Maximum gap near the Fermi level and maximum atomic spin moment across point defects in crystals that contain oxygen

What follows are the calculated maximum gap near the Fermi level and maximum atomic spin moment of 10 point defects in crystals that contain oxygen. The method was HSE06@PBE, and the program was GPAW 26.7.0. The geometries used here were relaxed in advance with PBE.

```
crystal    crystal structure                                                              defect  max. gap near the Fermi level (eV)  max. spin moment of an atom (μB)
Al2GaInO6                 Cm                          Al vacancy (6-fold site), cell of 29 atoms                                 2.5                              0.39
SiO2                      C2                                                            12.5% Ga                                 6.1                              0.15
LiSiNO                Pca2_1                                         N vacancy, cell of 31 atoms                                 2.3                              0.17
GeO2                  P3_121                                        Ge vacancy, cell of 26 atoms                                 1.2                              0.61
AlGa2InO6                 Cm                          Ga vacancy (site 2 of 2), cell of 29 atoms                                 1.3                              0.46
SnSiO4                    P2                                          Sb-doped, cell of 36 atoms                                 2.0                              0.18
CsRbCl2O6                R3m                                          Te-doped, cell of 30 atoms                                 4.3                              0.15
Ba2LaTaO6                R-3                                                             16.7% N                                 1.9                              0.27
Ta3SbO10                  Pm                                                                5% N                                 2.2                              0.33
Ta2O5                   Cmmm  N-doped, +1.5% biaxial strain in the (001) plane, cell of 28 atoms                                 2.7                              0.26
```

Split the table in two. The 3 crystals that contain silicon average 0.17 μB in maximum atomic spin moment, and the remaining ones average 0.35 μB. There is a clear tendency here. The maximum gap near the Fermi level is usually smaller when the maximum atomic spin moment is larger. Compare the Al vacancy in Al2GaInO6 with Sb-doped SnSiO4. The maximum atomic spin moment is 0.39 μB for the Al vacancy in Al2GaInO6 and 0.18 μB for Sb-doped SnSiO4. The maximum gap near the Fermi level is 2.5 eV for the Al vacancy in Al2GaInO6 and 2.0 eV for Sb-doped SnSiO4. So the Al vacancy in Al2GaInO6 has the larger maximum atomic spin moment but the larger maximum gap near the Fermi level.